Summary of effective hole mass, mean nearest-neighbour distance and density across crystals that contain aluminium

Calculated effective hole mass, mean nearest-neighbour distance and density for 15 crystals that contain aluminium are tabulated here. Method: TPSS, program: VASP.

| crystal | hole mass (mₑ) | mean nearest-neighbour distance (Å) | density (g/cm³) |
|---|---|---|---|
| Al2SbAs (P-4m2) | 0.20 | 2.549 | 3.9 |
| Al2SbAs (R3m) | 0.21 | 2.532 | 3.9 |
| AlInAs2 (R3m) | 0.12 | 2.515 | 4.6 |
| Al4SbAs3 (P-43m) | 0.22 | 2.512 | 3.8 |
| Al5As4P (Cm) | 0.28 | 2.435 | 3.4 |
| GaAlP2 (R3m) | 0.27 | 2.375 | 3.2 |
| Sc2AlGaN4 (R3m) | 0.62 | 2.154 | 4.9 |
| AlBiO3 (R3m) | 1.39 | 1.957 | 8.4 |
| AlGa5N6 (R3) | 0.44 | 1.932 | 5.6 |
| Al2Ga3N5 (I-4m2) | 0.48 | 1.924 | 4.9 |
| LiAlO2 (I4_1/amd) | 1.36 | 1.902 | 3.5 |
| Al2In3BN6 (P31m) | 0.32 | 1.826 | 5.6 |
| ScAl3O6 (Cm) | 3.73 | 1.818 | 3.5 |
| AlGaO3 (C2/m) | 4.15 | 1.812 | 4.7 |
| AlBN2 (Pca2_1) | 0.64 | 1.670 | 3.4 |

Where the mean nearest-neighbour distance is larger, the effective hole mass is smaller in most cases. Not every pair follows this. For AlBiO3 the mean nearest-neighbour distance is 1.957 Å, for Al2In3BN6 it is 1.826 Å, yet the effective hole mass of AlBiO3, at 1.39 mₑ, is larger than the 0.32 mₑ of Al2In3BN6. With almost equal mean nearest-neighbour distance, 1.826 Å for Al2In3BN6 and 1.812 Å for AlGaO3, the two still differ clearly in effective hole mass, at 0.32 mₑ and 4.15 mₑ. Of all entries, Al2SbAs (P-4m2) has the largest mean nearest-neighbour distance at 2.549 Å, while AlBN2 has the smallest at 1.670 Å.